Values for electron affinity, surface energy, ionisation energy and band gap of 11 films that contain tin come from r2SCAN calculations run in GPAW.

| crystal | crystal structure | film | electron affinity (eV) | surface energy (J/m²) | ionisation energy (eV) | band gap (eV) |
|---|---|---|---|---|---|---|
| HfSnO4(010) | Pnc2 | 7.3 Å | 5.0 | 2.1 | 7.948 | 2.91 |
| SnSiO4(010) | P2_12_12 | 9.8 Å | 4.8 | 1.1 | 7.367 | 2.53 |
| ZnSn2O3(100) | C2/m | 8.9 Å | 2.9 | 0.4 | 5.106 | 2.20 |
| GeSnO4(100) | I-4m2 | 5.9 Å | 4.8 | 1.0 | 6.601 | 1.78 |
| SnS2(001) | Fd-3m | 10.5 Å | 5.0 | 0.4 | 6.210 | 1.22 |
| Sn3TeSe2(100) | Immm | 4.4 Å | 3.7 | 0.1 | 4.583 | 0.93 |
| CdSnAs2(110) | I-42d | 8.7 Å | 4.3 | 0.6 | 5.175 | 0.88 |
| SnSe(110) | rock salt | 12.6 Å | 3.8 | 0.2 | 4.521 | 0.73 |
| GeSn2Te2Se(11-20) | P3m1 | 6.4 Å | 4.2 | 0.3 | 4.872 | 0.70 |
| Sn3Te2Se(010) | C2/m | 13.1 Å | 3.9 | 0.2 | 4.574 | 0.69 |
| YAuSn(110) | half-Heusler | 4.7 Å | 3.5 | 1.2 | 3.883 | 0.42 |

Crystals with a larger electron affinity mostly have a higher ionisation energy too. SnSe(110) and ZnSn2O3(100) go against this: SnSe(110) has the larger electron affinity (3.8 eV vs 2.9 eV), yet its ionisation energy is lower (4.521 eV vs 5.106 eV).